# Table of density of states near the Fermi level and Fermi velocity for crystals of space group R-3m

This table contains calculated values of the density of states near the Fermi level and Fermi velocity for 6 crystals of space group R-3m. The calculations were made with r2SCAN+rVV10 in VASP 6.6.1. All structures had been relaxed with rev-vdW-DF2 before the values were calculated. Unlike the other values, the mean atomic mass is obtained from the formula alone.

<table>
<tr><th>crystal</th><th>DOS within 0.2 eV of the Fermi level (states/eV per atom)</th><th>mean atomic mass (u)</th><th>mean Fermi velocity (×10⁵ m/s)</th></tr>
<tr><td>FeCl2</td><td>0.697</td><td>42.2</td><td>1.677</td></tr>
<tr><td>Ba2N</td><td>0.557</td><td>96.2</td><td>3.015</td></tr>
<tr><td>PtTe</td><td>0.461</td><td>161.3</td><td>8.195</td></tr>
<tr><td>WS2</td><td>0.332</td><td>82.7</td><td>4.766</td></tr>
<tr><td>Sr2N</td><td>0.300</td><td>63.1</td><td>4.974</td></tr>
<tr><td>Ca2N</td><td>0.273</td><td>31.4</td><td>5.057</td></tr>
</table>

FeCl2 has the highest density of states near the Fermi level of the table, 0.697 states/eV per atom, and Ca2N the lowest, 0.273 states/eV per atom. Where the Fermi velocity is higher, the density of states near the Fermi level is usually lower. This does not hold for PtTe and Sr2N. The Fermi velocity of PtTe is higher, 8.195 ×10⁵ m/s against 4.974 ×10⁵ m/s, while its density of states near the Fermi level is higher, 0.461 states/eV per atom against 0.300 states/eV per atom. The density of states near the Fermi level rises steadily in the series Ca2N 0.273 states/eV per atom, Sr2N 0.300 states/eV per atom, Ba2N 0.557 states/eV per atom, in which a single element is replaced by the next one down its group.